Calculated maximum zone-centre phonon frequency without LO shift, formation energy, volume per atom and density for a set of crystals of space group Pmm2

The table below lists the maximum zone-centre phonon frequency without LO shift, formation energy, volume per atom and density of 10 crystals of space group Pmm2, calculated with PET-OMat-S in UPET. Some of the crystals considered here exist only on paper, and calculations like these do not show which of them can be made.

| crystal | max. phonon at Γ, no LO shift (cm⁻¹) | formation energy (eV/atom) | volume per atom (Å³) | density (g/cm³) |
|---|---|---|---|---|
| ScTi2V | 231 | 0.17 | 17.8 | 4.5 |
| In4Sb2PN | 334 | 0.08 | 27.8 | 5.6 |
| ErZrHf2 | 152 | 0.06 | 24.2 | 10.6 |
| CrRu6Mo | 234 | 0.00 | 13.8 | 11.4 |
| Ga3In3As5P | 311 | -0.27 | 26.1 | 5.1 |
| B3AsP2 | 778 | -0.27 | 12.5 | 3.8 |
| NiPdS2 | 408 | -0.36 | 17.5 | 5.4 |
| BeCd2PbSe4 | 510 | -0.56 | 28.0 | 5.6 |
| ZrNbW2N4 | 629 | -0.76 | 10.8 | 11.7 |
| Ta3NbN4 | 612 | -1.19 | 11.0 | 13.1 |

Sorting the table by formation energy shows the maximum zone-centre phonon frequency without LO shift mostly decreasing as the formation energy increases. B3AsP2 goes against the trend when set beside BeCd2PbSe4. Its formation energy is higher, -0.27 eV/atom against -0.56 eV/atom, while its maximum zone-centre phonon frequency without LO shift is higher, 778 cm⁻¹ against 510 cm⁻¹.

The tendency fails for In4Sb2PN and CrRu6Mo as well. Although In4Sb2PN is the one with the higher formation energy, at 0.08 eV/atom versus 0.00 eV/atom, its maximum zone-centre phonon frequency without LO shift of 334 cm⁻¹ is higher than the 234 cm⁻¹ of CrRu6Mo. ErZrHf2 and B3AsP2 mark the lower and upper limits of the maximum zone-centre phonon frequency without LO shift, with 152 cm⁻¹ and 778 cm⁻¹ respectively.